## Crystals of two elements, with calculated mean nearest-neighbour distance and minimum direct gap

This table gives the mean nearest-neighbour distance and minimum direct gap of 11 crystals of two elements. The values come from revPBE calculations run in GPAW 26.7.0. The mean atomic mass was taken from the formula, not from the calculations.

```
crystal             mean nearest-neighbour distance (Å)  mean atomic mass (u)  minimum direct gap (eV)
HfC (P6_3mc)                                     2.1767                 95.25                      0.9
Zr3N4 (Fd-3m)                                    2.1439                 47.10                      0.8
AlSb (wurtzite)                                  2.7074                 74.37                      1.0
Si3Ge (P-3m1)                                    2.3981                 39.22                      0.6
HfO2 (I4_1/amd)                                  2.0890                 70.16                      4.6
AlSb (zinc blende)                               2.7092                 74.37                      1.2
AlAs (wurtzite)                                  2.4946                 50.95                      1.7
Ga2O3 (R-3c)                                     1.9884                 37.49                      2.3
HfSe2 (P4_2/nmc)                                 2.6870                112.14                      0.3
SiC (zinc blende)                                1.9074                 20.05                      4.5
ScF3 (ReO3 type)                                 2.0461                 25.49                      6.6
```

Crystals with a higher mean atomic mass mostly have a larger mean nearest-neighbour distance as well. This is a tendency, and exceptions occur. Against the trend, the mean nearest-neighbour distance of HfO2 is smaller than that of Si3Ge, at 2.0890 Å against 2.3981 Å. This holds although the mean atomic mass of HfO2 is higher, at 70.16 u against 39.22 u.